### Band gaps of crystals with the wurtzite structure

Calculation setup: PBE, code ABINIT 10.8.3. The table gives band gaps for 6 crystals with the wurtzite structure. Geometries come from an earlier relaxation with r2SCAN. Mean atomic mass comes from the formula alone, not from the calculations.

| crystal | band gap (eV) | mean atomic mass (u) |
|---|---|---|
| HgS | 0.00 | 116.3 |
| WN | 0.00 | 98.9 |
| InS | 0.00 | 73.4 |
| CdS | 1.15 | 72.2 |
| SiGe | 0.45 | 50.4 |
| ZnS | 2.21 | 48.7 |

In most cases, the crystal with the higher mean atomic mass has the smaller band gap. Compare CdS with SiGe: mean atomic mass 72.2 u against 50.4 u, so CdS has the higher mean atomic mass. Its band gap, 1.15 eV, is still larger than the 0.45 eV of SiGe. Band gap decreases steadily down the group: ZnS 2.21 eV, CdS 1.15 eV, HgS 0.00 eV. Band gaps from PBE are usually smaller than measured ones.